Calculations with MACE-MPA-0 in MACE were carried out for 16 point defects in crystals that contain aluminium. The resulting defect formation energy, outward shift of the neighbours and maximum shift of a host atom are summarized in the table.

| crystal | crystal structure | defect | defect formation energy (eV) | mean outward shift of neighbours (Å) | max. shift of a host atom (Å) |
|---|---|---|---|---|---|
| Al2GaP3 | Cm | Ga-on-Al antisite (site 3 of 4), cell of 24 atoms | 0.40 | 0.00 | 0.01 |
| Ti2AlCu | P4/mmm | Ti-on-Al antisite, cell of 32 atoms | 1.27 | 0.02 | 0.05 |
| Ga3AlN4 | Pm | Al-on-Ga antisite (site 1 of 3), cell of 32 atoms | -1.81 | -0.05 | 0.06 |
| MgAlInO4 | R3m | Al vacancy, cell of 27 atoms | 10.86 | 0.24 | 0.45 |
| Al2GaInO6 | Cm | O vacancy (next to 3 Al), cell of 29 atoms | 6.50 | 0.19 | 0.29 |
| AlCo | C2/m | Al vacancy, cell of 35 atoms | 2.80 | -0.03 | 0.08 |
| AlSb | P1 | Al-on-Sb antisite (site 1 of 5), cell of 30 atoms | 0.31 | -0.11 | 0.24 |
| Sr3AlO | Pm-3m | O vacancy, cell of 39 atoms | 6.23 | 0.11 | 0.11 |
| GaAlAs2 | R3m | As-on-Ga antisite (site 2 of 2), cell of 32 atoms | 1.59 | 0.06 | 0.06 |
| TiTaAl6 | P4/mmm | Ta vacancy, cell of 31 atoms | 1.82 | -0.03 | 0.14 |
| Al5Ga3Te4Se4 | – | Al-on-Ga antisite (next to 1 Al and 3 Se), sheet, cell of 32 atoms | -0.10 | -0.02 | 0.07 |
| LiAlO2 | R-3m | Al vacancy, cell of 27 atoms | 11.63 | 0.14 | 0.14 |
| Al3InSb4 | Pmm2 | In-on-Al antisite (site 2 of 2), cell of 32 atoms | 0.14 | 0.13 | 0.13 |
| MgAlAg2 | Heusler | Ag-on-Mg antisite, cell of 32 atoms | 0.57 | 0.03 | 0.03 |
| AlIn4As4P | Cm | Al-on-In antisite (site 4 of 4), cell of 30 atoms | -0.40 | -0.15 | 0.16 |
| Al2GaIn2As5 | R3m | Ga-on-Al antisite (site 2 of 2), cell of 30 atoms | 0.27 | 0.02 | 0.02 |

The highest defect formation energy in the table is found for the Al vacancy in LiAlO2 (11.63 eV), and the lowest defect formation energy for the Al-on-Ga antisite in Ga3AlN4 (-1.81 eV). Crystals with a higher defect formation energy tend to have a larger outward shift of the neighbours as well. Counter to the trend, the Al vacancy in AlCo shows an outward shift of the neighbours of -0.03 Å, which is smaller than the 0.13 Å found for the In-on-Al antisite in Al3InSb4, even though the Al vacancy in AlCo has the higher defect formation energy (2.80 eV against 0.14 eV). A mean defect formation energy of 8.80 eV is obtained for the 4 crystals that contain oxygen, and one of 0.57 eV for the rest.

Neutral defects are assumed throughout, and atoms added or removed are taken from or given to the pure elements.